**Computed density, Poisson's ratio and minimum direct gap of crystals that contain arsenic**

The density, Poisson's ratio and minimum direct gap in the following table were computed in VASP 6.6.1 with LDA, for 8 crystals that contain arsenic. The mean atomic mass column does not come from the calculations but from the chemical formula.

```
crystal      structure  density (g/cm³)  Poisson's ratio  minimum direct gap (eV)  mean atomic mass (u)
FeAs2             Pnnm            7.881             0.20                      0.4                  68.6
Ga3AsP2          I-4m2            4.692             0.24                      1.3                  57.7
MgBe2As2         P-3m1            4.162             0.25                      2.5                  38.4
Al3Ga2As5          R3m            4.424             0.26                      1.1                  59.5
Al2SbAs           P3m1            4.075             0.28                      0.4                  62.7
Al2In2SbAs3         Pm            4.990             0.28                      0.4                  78.8
PtAs2             C2/c            9.925             0.29                      0.5                 115.0
Al3In3As5P        P3m1            4.701             0.29                      0.5                  69.2
```

Compare FeAs2 and Al3In3As5P. Their mean atomic masses are 68.6 u and 69.2 u, nearly equal, but their Poisson's ratios are 0.20 and 0.29. Looking down the columns, the crystals with the higher mean atomic mass usually also have the higher Poisson's ratio. Compare FeAs2 and MgBe2As2: the mean atomic mass is higher for FeAs2 (68.6 u, against 38.4 u), but the Poisson's ratio is lower (0.20, against 0.25).